Maximum zone-centre phonon frequency without LO shift, minimum optical phonon frequency, density and mean nearest-neighbour distance across crystals of space group Cmmm that contain oxygen

The table lists maximum zone-centre phonon frequency without LO shift, minimum optical phonon frequency, density and mean nearest-neighbour distance for 11 crystals of space group Cmmm that contain oxygen, calculated with PBE in CP2K.

| crystal | max. phonon at Γ, no LO shift (cm⁻¹) | min. optical phonon at Γ (cm⁻¹) | density (g/cm³) | mean nearest-neighbour distance (Å) |
|---|---|---|---|---|
| HfSnO4 | 724.3 | 113.5 | 7.9 | 2.0886 |
| Ta2O5 | 829.6 | -39.0 | 7.6 | 1.9343 |
| HfNbO4 | 755.0 | 107.6 | 7.5 | 2.0653 |
| NbBiO4 | 716.6 | -208.0 | 6.9 | 2.0567 |
| V2GeO | 564.3 | -178.7 | 6.2 | 2.1405 |
| WSi3O8 | 859.9 | 191.1 | 6.1 | 1.8256 |
| W2MoO9 | 941.9 | -386.0 | 5.5 | 1.9062 |
| BaCa2Ti3O9 | 798.9 | -178.0 | 4.6 | 2.1122 |
| Nb2O5 | 779.1 | -273.9 | 4.5 | 1.9455 |
| Sr2Br2O | 380.2 | -30.7 | 4.2 | 2.8242 |
| TiCO4 | 861.7 | -768.4 | 4.0 | 1.7481 |

Mean nearest-neighbour distance and maximum zone-centre phonon frequency without LO shift tend to move in opposite directions: where mean nearest-neighbour distance is larger, maximum zone-centre phonon frequency without LO shift is usually lower. Compare BaCa2Ti3O9 and NbBiO4: mean nearest-neighbour distance is 2.1122 Å and 2.0567 Å, maximum zone-centre phonon frequency without LO shift is 798.9 cm⁻¹ and 716.6 cm⁻¹. So BaCa2Ti3O9 has the larger mean nearest-neighbour distance but the higher maximum zone-centre phonon frequency without LO shift. Phonon table: any negative frequency listed is an imaginary one and shows that this form of the structure is not stable.